**Crystals of space group P-3m1: band gaps**

Using CP2K at the rev-vdW-DF2 level, we obtained the band gaps of 8 crystals of space group P-3m1, as listed below. Prior to these calculations, all structures were relaxed with rVV10. Mean atomic masses were taken from the formulas and are not results of the calculations.

| crystal | band gap (eV) | mean atomic mass (u) |
|---|---|---|
| Lu2Ge2O5 | 0.8 | 63.91 |
| Ga2PN | 0.0 | 46.11 |
| Hf3MoS8 | 0.0 | 73.99 |
| Y2Ge2O5 | 0.7 | 44.79 |
| ZrHf3S8 | 0.9 | 73.60 |
| Ge3Se2S4 | 0.0 | 56.01 |
| Hf3TiS8 | 0.4 | 69.98 |
| In2Ge2O5 | 0.3 | 50.54 |

In the present data, mean atomic mass and band gap vary largely independently of each other. Of the crystals in the table, 3 contain oxygen. Their mean band gap is 0.6 eV, whereas that of the others is 0.3 eV.